This table holds 10 cobalt-doped crystals. Each row gives the distance to the site's neighbours and change in volume per atom, calculated with CHGNet 0.3.0 in the chgnet package.

| crystal | crystal structure | defect | mean distance to neighbours (Å) | change in volume (%) |
|---|---|---|---|---|
| Si | diamond | Co-doped, cell of 32 atoms | 2.180 | -1.56 |
| AlPt | P2_13 | Co-doped, cell of 64 atoms | 2.560 | -0.53 |
| Mn3Si | Fm-3m | Co-doped, cell of 32 atoms | 2.454 | -0.45 |
| LaB2ClO4 | P-1 | Co-doped, cell of 32 atoms | 1.825 | 3.89 |
| Li2Fe2AsP | P4mm | Co-doped, cell of 24 atoms | 2.290 | -0.05 |
| TiPtSi | half-Heusler | Co-doped, cell of 24 atoms | 2.415 | -2.18 |
| CuTe2 | Pa-3 | Co-doped, cell of 24 atoms | 2.598 | -1.53 |
| OsMo3 | Pm-3n | Co-doped, cell of 32 atoms | 2.748 | -0.90 |
| BaFe2S4 | P6_322 | Co-doped, cell of 28 atoms | 2.116 | -4.33 |
| NaTiO2 | R3m | Co-doped, cell of 28 atoms | 2.180 | 0.71 |

Compare the change in volume per atom with the distance to the site's neighbours. No clear trend links them in this set. The distance to the site's neighbours of Co-doped OsMo3 is 2.748 Å. This is the largest value here. The smallest value belongs to Co-doped LaB2ClO4, at 1.825 Å.